The table below gives the calculated elastic constant C12 and Young's modulus of 6 crystals of three elements, obtained with SevenNet-l3i5 in SevenNet 0.13.0.

| crystal | structure | C12 (GPa) | Young's modulus (GPa) |
|---|---|---|---|
| MgHgO2 | P3m1 | 74.00 | 74 |
| In2Cu9Au | P3m1 | 104.48 | 66 |
| Be4HgTe5 | I-4m2 | 18.26 | 53 |
| HfCrN2 | P4/mmm | 193.43 | 201 |
| Sr3SnO | Pm-3m | 22.91 | 49 |
| Al6CoRu3 | P3m1 | 107.10 | 119 |

The Young's modulus ranges from 49 GPa for Sr3SnO to 201 GPa for HfCrN2. The Young's modulus generally follows the elastic constant C12: where one is higher, the other is usually higher. Not every pair fits. In2Cu9Au has an elastic constant C12 of 104.48 GPa and MgHgO2 one of 74.00 GPa, yet the Young's modulus of In2Cu9Au (66 GPa) is lower than that of MgHgO2 (74 GPa).